**Films with (10-10) faces and their calculated band gap, mean nearest-neighbour distance, electron affinity and ionisation energy**

For 8 films with (10-10) faces, I calculated the band gap, mean nearest-neighbour distance, electron affinity and ionisation energy with HSE06, using the unnamed plane-wave code. The values are collected below.

| crystal | crystal structure | film | band gap (eV) | mean nearest-neighbour distance (Å) | electron affinity (eV) | ionisation energy (eV) |
|---|---|---|---|---|---|---|
| In2S3(10-10) | R-3c | 7.6 Å | 2.518 | 2.47 | 4.537 | 7.056 |
| ZrGe2O6(10-10) | P-31m | 12.7 Å | 4.621 | 1.86 | 3.618 | 8.239 |
| CsIBr2(10-10) | R-3m | 14.8 Å | 2.957 | 2.96 | 3.612 | 6.569 |
| AlAgO2(10-10) | P6_3/mmc | 12.5 Å | 2.481 | 1.94 | 3.388 | 5.868 |
| AlCuO2(10-10) | P6_3/mmc | 7.4 Å | 2.760 | 1.85 | 2.674 | 5.434 |
| Mg3N2(10-10) | P6_3/mmc | 6.0 Å | 1.368 | 2.03 | 2.550 | 3.917 |
| SrNiO3(10-10) | P6_3mc | 4.6 Å | 3.256 | 1.98 | 2.073 | 5.329 |
| K2Ge2Pb2O7(10-10) | P-3 | 10.0 Å | 3.620 | 1.95 | 1.827 | 5.447 |

The highest ionisation energy in the table belongs to ZrGe2O6(10-10) (8.239 eV), and the lowest to Mg3N2(10-10) (3.917 eV). There is a general tendency for the ionisation energy to be higher in crystals whose electron affinity is larger, with some departures. An exception is Mg3N2(10-10): its electron affinity (2.550 eV) is larger than that of K2Ge2Pb2O7(10-10) (1.827 eV), yet its ionisation energy (3.917 eV) is lower than that of K2Ge2Pb2O7(10-10) (5.447 eV).